# The density of states near the Fermi level, outward shift of the neighbours and maximum shift of a host atom of point defects in crystals that contain sulfur

Here are 6 point defects in crystals that contain sulfur with their density of states near the Fermi level, outward shift of the neighbours and maximum shift of a host atom. None of these numbers were measured. They come from LDA calculations run in SIESTA 5.4.2.

```json
[
  {"crystal": "TaWS4", "crystal structure": "–", "defect": "W-on-Ta antisite, sheet, cell of 36 atoms", "DOS within 0.4 eV of the Fermi level (states/eV per atom)": 0.358, "mean outward shift of neighbours (Å)": -0.031, "max. shift of a host atom (Å)": 0.042},
  {"crystal": "Sn2TeSeS2", "crystal structure": "P3m1", "defect": "Se vacancy, cell of 23 atoms", "DOS within 0.4 eV of the Fermi level (states/eV per atom)": 0.341, "mean outward shift of neighbours (Å)": -0.003, "max. shift of a host atom (Å)": 0.477},
  {"crystal": "VMoS4", "crystal structure": "P-6m2", "defect": "V vacancy, cell of 23 atoms", "DOS within 0.4 eV of the Fermi level (states/eV per atom)": 0.293, "mean outward shift of neighbours (Å)": 0.066, "max. shift of a host atom (Å)": 0.078},
  {"crystal": "VCrS4", "crystal structure": "P-6m2", "defect": "S vacancy (next to 3 V), cell of 23 atoms", "DOS within 0.4 eV of the Fermi level (states/eV per atom)": 0.279, "mean outward shift of neighbours (Å)": 0.157, "max. shift of a host atom (Å)": 0.394},
  {"crystal": "TiMoS4", "crystal structure": "P-6m2", "defect": "S vacancy (next to 3 Ti), cell of 23 atoms", "DOS within 0.4 eV of the Fermi level (states/eV per atom)": 0.276, "mean outward shift of neighbours (Å)": 0.206, "max. shift of a host atom (Å)": 0.533},
  {"crystal": "TaSnS4", "crystal structure": "P2/m", "defect": "Ta vacancy, cell of 23 atoms", "DOS within 0.4 eV of the Fermi level (states/eV per atom)": 0.310, "mean outward shift of neighbours (Å)": 0.219, "max. shift of a host atom (Å)": 0.751}
]
```

As a rule, the maximum shift of a host atom goes up with the outward shift of the neighbours. It is a tendency, not a law. The V vacancy in VMoS4 and the Se vacancy in Sn2TeSeS2 go against the trend. The outward shift of the neighbours is 0.066 Å for the V vacancy in VMoS4 and -0.003 Å for the Se vacancy in Sn2TeSeS2. But the maximum shift of a host atom is 0.078 Å for the V vacancy in VMoS4 and 0.477 Å for the Se vacancy in Sn2TeSeS2, so it is smaller for the V vacancy in VMoS4. The maximum shift of a host atom ranges from 0.042 Å for the W-on-Ta antisite in TaWS4 up to 0.751 Å for the Ta vacancy in TaSnS4.